## Calculated band gap, electron affinity and ionisation energy of films that contain silicon

The table lists the band gap, electron affinity and ionisation energy of 8 films that contain silicon, as calculated with HSE03 in VASP. All structures had previously been relaxed using PBE.

| crystal | crystal structure | film | band gap (eV) | electron affinity (eV) | ionisation energy (eV) |
|---|---|---|---|---|---|
| HfSiC2(11-20) | P3m1 | 6.7 Å | 1.5 | 2.6 | 4.1 |
| TiSiC2(11-20) | R3m | 9.6 Å | 1.3 | 3.2 | 4.5 |
| SiGe(11-20) | P3m1 | 7.9 Å, H-capped | 1.7 | 3.2 | 5.0 |
| Si3Sn(11-20) | P3m1 | 6.1 Å, H-capped | 2.5 | 2.9 | 5.4 |
| SiC(11-20) | P-6m2 | 7.7 Å | 1.3 | 4.3 | 5.6 |
| SiGeN2O(010) | Cm | 9.0 Å | 2.8 | 4.5 | 7.3 |
| SiGeO4(001) | P2/c | 4.7 Å | 5.2 | 3.9 | 9.0 |
| SiO2(0001) | P3_121 | 5.5 Å | 4.8 | 4.6 | 9.4 |

- The highest ionisation energy in the table is found for SiO2(0001) (9.4 eV), the lowest for HfSiC2(11-20) (4.1 eV).
- In general, the ionisation energy is higher where the electron affinity is larger.
- An exception is seen for TiSiC2(11-20) and Si3Sn(11-20): TiSiC2(11-20) has the larger electron affinity of the two (3.2 eV against 2.9 eV), yet its ionisation energy is lower (4.5 eV against 5.4 eV).
- The 3 crystals that contain oxygen have a mean ionisation energy of 8.6 eV, against 4.9 eV for the remaining crystals.